This entry gives the calculated distance to the site's neighbours and change in volume per atom for 11 point defects in crystals that contain palladium, obtained with HSE06 in the unnamed code.

| crystal | crystal structure | defect | mean distance to neighbours (Å) | change in volume (%) |
|---|---|---|---|---|
| Pd2Si | P-62m | Cu-doped, cell of 27 atoms | 2.45 | -0.6 |
| SrPdP | P6_3/mmc | As-doped, cell of 24 atoms | 2.48 | 1.0 |
| NiPdGe | P4/nmm | As-doped, cell of 24 atoms | 2.50 | 0.4 |
| PdS | P4_2/m | Sb-doped, cell of 32 atoms | 2.54 | 2.3 |
| Pd | fcc | 1.85% Ta | 2.72 | 0.3 |
| FePd3 | Cu3Au type | 25% Ni | 2.73 | -0.5 |
| NiCuPdSn | Pmmm | 12.5% Ag | 2.76 | 0.7 |
| TaPd3 | I4/mmm | Ti-doped, cell of 36 atoms | 2.77 | -0.2 |
| V3Pd | Pm-3n | Ti-doped, cell of 32 atoms | 2.80 | 0.7 |
| PdTe2 | CdI2 type | 16.7% I | 2.82 | 3.5 |
| Pd9Sn2Bi | P4/mmm | 25% Cd | 2.85 | -0.1 |

The change in volume per atom and the distance to the site's neighbours show no clear relation in this table.